## Calculated degree of spin polarisation near the Fermi level, maximum atomic spin moment and density of states near the Fermi level of crystals that contain antimony

For this part of the work we calculated the degree of spin polarisation near the Fermi level, maximum atomic spin moment and density of states near the Fermi level of 7 crystals that contain antimony, using WC as implemented in SIESTA, and the results are collected in the table below. Before these calculations, the crystal structures had been relaxed with PBEsol.

```
crystal,degree of spin polarisation (%),max. spin moment of an atom (μB),DOS within 0.2 eV of the Fermi level (states/eV per atom)
BaMnSbF (P4/nmm),2.00,3.822,0.568
VMnSbAs (P3m1),3.50,2.771,0.696
La2CoCuSb4 (P-4m2),35.16,0.871,0.668
MnPt2Sb (Heusler),12.93,3.918,0.549
MnCu2Sb (Heusler),33.87,3.667,0.446
CrSb (NiAs type),26.38,2.947,0.525
MnPd2Sb (Heusler),11.60,3.974,0.388
```

The density of states near the Fermi level ranges from 0.388 states/eV per atom for MnPd2Sb up to 0.696 states/eV per atom for VMnSbAs. There is a general tendency for the density of states near the Fermi level to be lower where the maximum atomic spin moment is larger, even if not every crystal follows it. This tendency does not hold everywhere. BaMnSbF has a larger maximum atomic spin moment than CrSb (3.822 μB against 2.947 μB), yet its density of states near the Fermi level of 0.568 states/eV per atom is higher than the 0.525 states/eV per atom of CrSb.

The calculations do not establish that all of these crystals can be made, and some of them are purely hypothetical.